## Outward shift of the neighbours and maximum shift of a host atom of point defects in crystals that contain nickel

Calculated values of outward shift of the neighbours and maximum shift of a host atom are given for 10 point defects in crystals that contain nickel. The calculations used MEAM in LAMMPS.

| crystal | crystal structure | defect | mean outward shift of neighbours (Å) | max. shift of a host atom (Å) |
|---|---|---|---|---|
| Mn3Co2Ni7 | P2/m | Ni vacancy (site 4 of 5), cell of 23 atoms | 0.01 | 0.06 |
| NiCu2 | Immm | Ni vacancy, cell of 26 atoms | 0.00 | 0.02 |
| Ni | fcc | Ni vacancy, cell of 26 atoms | 0.00 | 0.00 |
| MnCoNi6 | P4/mmm | Ni-on-Co antisite, cell of 32 atoms | 0.00 | 0.00 |
| MnCo4Ni3 | P-4m2 | Ni vacancy (next to 8 Co, 2 Mn and 2 Ni), cell of 31 atoms | -0.01 | 0.08 |
| NiPd | C2/m | Pd vacancy (next to 10 Ni and 2 Pd), cell of 23 atoms | -0.01 | 0.05 |
| MnNi3 | Cu3Au type | Ni-on-Mn antisite, cell of 32 atoms | -0.01 | 0.01 |
| Al5Ni2 | C2/m | Al vacancy (next to 8 Al and 5 Ni), cell of 27 atoms | -0.03 | 0.41 |
| TiAlNi2 | Heusler | Ni vacancy, cell of 31 atoms | -0.04 | 0.11 |
| Fe6Co5Ni | Pmmm | Co vacancy (site 3 of 3), cell of 23 atoms | -0.13 | 0.14 |

The largest outward shift of the neighbours belongs to the Ni vacancy in Mn3Co2Ni7 and the smallest outward shift of the neighbours to the Co vacancy in Fe6Co5Ni. As a tendency, a larger maximum shift of a host atom goes with a smaller outward shift of the neighbours. The Ni vacancy in Mn3Co2Ni7 and the Ni-on-Mn antisite in MnNi3 run against this: the Ni vacancy in Mn3Co2Ni7 has the larger maximum shift of a host atom (0.06 Å against 0.01 Å), yet its outward shift of the neighbours is larger, 0.01 Å against -0.01 Å.